**Electron affinity, mean nearest-neighbour distance and ionisation energy of films with (11-20) faces**

For 11 films with (11-20) faces, the table gives the electron affinity, mean nearest-neighbour distance and ionisation energy as calculated in VASP at the PBEsol level.

\begin{tabular}{lrrrrr}
\hline
crystal & crystal structure & film & electron affinity (eV) & mean nearest-neighbour distance (Å) & ionisation energy (eV) \\
\hline
ScAl2InN4(11-20) & P3m1 & 6.6 Å & 3.366 & 1.8940 & 4.9 \\
ZnCdO2(11-20) & P3m1 & 8.4 Å & 5.010 & 1.9829 & 5.8 \\
CdSiTeC(11-20) & R3m & 3.9 Å & 4.025 & 2.0393 & 5.4 \\
LuYO3(11-20) & P3m1 & 5.4 Å & 1.632 & 2.1044 & 3.9 \\
GaAlP2(11-20) & P3m1 & 9.6 Å & 4.059 & 2.3314 & 5.6 \\
Ga2AsP(11-20) & R3m & 9.8 Å & 4.354 & 2.3628 & 5.1 \\
Al2InAsP2(11-20) & P3m1 & 8.0 Å & 4.231 & 2.3952 & 5.4 \\
Zr2HfS6(11-20) & P-3m1 & 9.4 Å & 5.061 & 2.4841 & 5.1 \\
CdSe(11-20) & wurtzite & 4.3 Å & 3.752 & 2.5642 & 5.9 \\
Cd2AsI(11-20) & R3m & 9.0 Å & 3.997 & 2.6340 & 5.2 \\
BiAs(11-20) & R3m & 8.4 Å & 4.416 & 2.7874 & 4.5 \\
\hline
\end{tabular}

- The electron affinity is largest for Zr2HfS6(11-20), at 5.061 eV, and smallest for LuYO3(11-20), at 1.632 eV.
- Knowing the electron affinity of a crystal in this table tells little about its mean nearest-neighbour distance.
- With an electron affinity of 4.025 eV for CdSiTeC(11-20) and 3.997 eV for Cd2AsI(11-20), the two are close, yet their mean nearest-neighbour distances differ: 2.0393 Å against 2.6340 Å.